The density of states near the Fermi level and work function of 11 films with (110) faces were computed with GPAW, using PW91, and are shown in the following table. We took the crystal structures from an earlier relaxation with PBE.

```
crystal        crystal structure                     film  DOS within 0.2 eV of the Fermi level (states/eV per atom)  work function (eV)
ScRu(110)              CsCl type                    4.5 Å                                                        1.8               3.856
PbBi(110)                 P4/mmm                   15.0 Å                                                        0.7               3.982
HfTiSi4(110)                F222                    8.5 Å                                                        0.6               4.127
ZrCdCu2(110)             Heusler                    9.1 Å                                                        0.6               4.052
TiWSi4(110)                 F222                    8.2 Å                                                        0.5               4.341
WSi2(110)                 I4/mmm                   11.4 Å                                                        0.5               4.332
NiIrSi2(110)              Pmc2_1                    8.7 Å                                                        0.4               4.632
TaC(110)                       –  10 Å, Ta at the surface                                                        0.4               4.081
Ni2SiGe(110)                Pmm2                    6.9 Å                                                        0.4               4.737
HfTaNbC3(110)               I4mm                    9.1 Å                                                        0.2               3.518
LaAs(110)              rock salt                   19.7 Å                                                        0.2               3.423
```

Of the crystals in the table, Ni2SiGe(110) has the largest work function (4.737 eV) and LaAs(110) the smallest (3.423 eV). For this set of crystals, the work function and the density of states near the Fermi level appear to vary independently of each other.